**Crystals that contain lead and their shear modulus, mean nearest-neighbour distance and elastic constant C12**

In this section I turn to 12 crystals that contain lead. Their shear modulus, mean nearest-neighbour distance and elastic constant C12, as listed below, come from calculations with PBEsol that I carried out in ABINIT. The mean atomic mass is derived from the formula of each crystal and not from the calculations.

| crystal | mean atomic mass (u) | shear modulus (GPa) | mean nearest-neighbour distance (Å) | C12 (GPa) |
|---|---|---|---|---|
| RbPbI3 (cubic perovskite) | 135 | 7 | 3.38 | 4.5 |
| CsPbF3 (cubic perovskite) | 79 | 17 | 2.61 | 20.3 |
| SnPbO3 (R-3) | 75 | 22 | 2.11 | 63.2 |
| PbTe (rock salt) | 167 | 27 | 3.22 | 4.5 |
| CaPbF4 (R-3m) | 54 | 28 | 2.38 | 62.9 |
| MgPb2SeS2 (P-3m1) | 97 | 31 | 2.83 | 41.7 |
| PbS (rock salt) | 120 | 33 | 2.95 | 16.0 |
| Nb2PbO6 (P-31m) | 54 | 43 | 2.05 | 126.2 |
| Ta2PbO6 (P-31m) | 74 | 45 | 2.05 | 127.9 |
| PbZrO3 (cubic perovskite) | 69 | 81 | 2.24 | 92.7 |
| Ba2ZrPbO6 (P4/mmm) | 67 | 82 | 2.27 | 73.5 |
| HfPbO3 (cubic perovskite) | 87 | 92 | 2.22 | 94.3 |

I find that elastic constant C12 and shear modulus tend to rise together: where the elastic constant C12 is higher, the shear modulus is usually higher as well. I note an exception in SnPbO3 and PbS. Although SnPbO3 has a higher elastic constant C12 (63.2 GPa) than PbS (16.0 GPa), its shear modulus of 22 GPa is lower than the 33 GPa found for PbS. A further exception concerns Nb2PbO6 and Ba2ZrPbO6: Nb2PbO6 has the higher elastic constant C12 (126.2 GPa against 73.5 GPa), yet its shear modulus of 43 GPa is lower than the 82 GPa of Ba2ZrPbO6. The 6 crystals that contain oxygen have a mean shear modulus of 61 GPa, the others one of 24 GPa.